For 7 crystals of space group P3m1, the table reports density and volume per atom as obtained from calculations with PBE. These calculations were carried out in GPAW 26.7.0.

```json
[
  {"crystal": "AlGa3In2Sb6", "density (g/cm³)": 5.2, "volume per atom (Å³)": 32.0},
  {"crystal": "Si3C5", "density (g/cm³)": 3.2, "volume per atom (Å³)": 9.5},
  {"crystal": "HfTa2NbAl2Co6", "density (g/cm³)": 10.6, "volume per atom (Å³)": 13.5},
  {"crystal": "NaAlS2", "density (g/cm³)": 2.0, "volume per atom (Å³)": 23.8},
  {"crystal": "CaSiGe", "density (g/cm³)": 3.4, "volume per atom (Å³)": 22.7},
  {"crystal": "In2PN", "density (g/cm³)": 5.5, "volume per atom (Å³)": 20.9},
  {"crystal": "CdHg2Te3", "density (g/cm³)": 6.8, "volume per atom (Å³)": 36.5}
]
```

Of the crystals listed, CdHg2Te3 has the largest volume per atom, at 36.5 Å³. The smallest volume per atom belongs to Si3C5, at 9.5 Å³. Knowing the density of a crystal in this table says little about its volume per atom. In g/cm³, density equals 1.6605 times the mean atomic mass in u divided by the volume per atom in Å³.